Point defects in crystals that contain oxygen: change in volume per atom, distance to the site's neighbours and substitution energy

We used UPET 0.3.1 with PET-OMat-S to calculate the change in volume per atom, distance to the site's neighbours and substitution energy of 18 point defects in crystals that contain oxygen. The table shows what came out.

```
crystal    crystal structure                                                                defect  change in volume (%)  mean distance to neighbours (Å)  substitution energy (eV)
Ga2CdO4               spinel                                            Zn-doped, cell of 28 atoms                  0.88                            2.137                     2.464
TiNbO4                  Pmma                                            Ru-doped, cell of 24 atoms                 −1.40                            2.087                     5.674
Lu2O3                  P-3m1  Pb-doped, −1.5% biaxial strain in the (0001) plane, cell of 30 atoms                  1.78                            2.474                     7.550
MgZnO2                  Amm2                                            Ga-doped, cell of 24 atoms                  2.37                            2.096                     1.033
SiCO4                 C222_1                                            Ga-doped, cell of 24 atoms                 14.63                            1.819                    −0.462
HfSnO4               P-42_1m                                            Er-doped, cell of 24 atoms                  2.54                            2.219                     2.598
Sr6TaO8                Fm-3m                                            Na-doped, cell of 30 atoms                 −1.86                            2.623                    −0.683
ZrSO                   P2_13                                            Se-doped, cell of 24 atoms                  0.84                            2.982                     0.510
Mg2Zn3O5                R-3m                                            Cu-doped, cell of 40 atoms                 −0.09                            2.167                     1.913
MgAl2O4               spinel                                            Na-doped, cell of 28 atoms                  2.30                            2.102                     4.733
NaLiCl2O8               Amm2                                            Te-doped, cell of 24 atoms                  9.27                            1.839                    −1.040
Li2AlGaO4               C2/m                                            Si-doped, cell of 32 atoms                 −0.97                            1.832                     0.051
GeSn3O8                 Cmmm                                            Sb-doped, cell of 24 atoms                  1.08                            2.052                     1.225
ScNbO4                Pmc2_1                                            Ta-doped, cell of 24 atoms                 −0.36                            2.083                    −1.038
SrTi2PbO6               P4mm                                            Bi-doped, cell of 40 atoms                  3.11                            2.836                     4.296
MgZn3O4                 P3m1                                             Y-doped, cell of 32 atoms                  3.55                            2.136                    −0.634
La2TiPbO6                R-3                                            Sb-doped, cell of 40 atoms                  1.46                            2.023                     5.090
SrCuO2                P4/mmm                                            Ga-doped, cell of 32 atoms                  0.88                            1.941                    −1.622
```

The change in volume per atom ranges from −1.86 % for Na-doped Sr6TaO8 up to 14.63 % for Ga-doped SiCO4. We looked for a link between the distance to the site's neighbours and the change in volume per atom, but in this table there is no clear one. The distance to the site's neighbours is almost the same for Ga-doped SiCO4 (1.819 Å) and Si-doped Li2AlGaO4 (1.832 Å), while the change in volume per atom differs clearly: 14.63 % against −0.97 %.

We consider neutral defects only, with energies taken relative to the pure elements as the source and sink of atoms.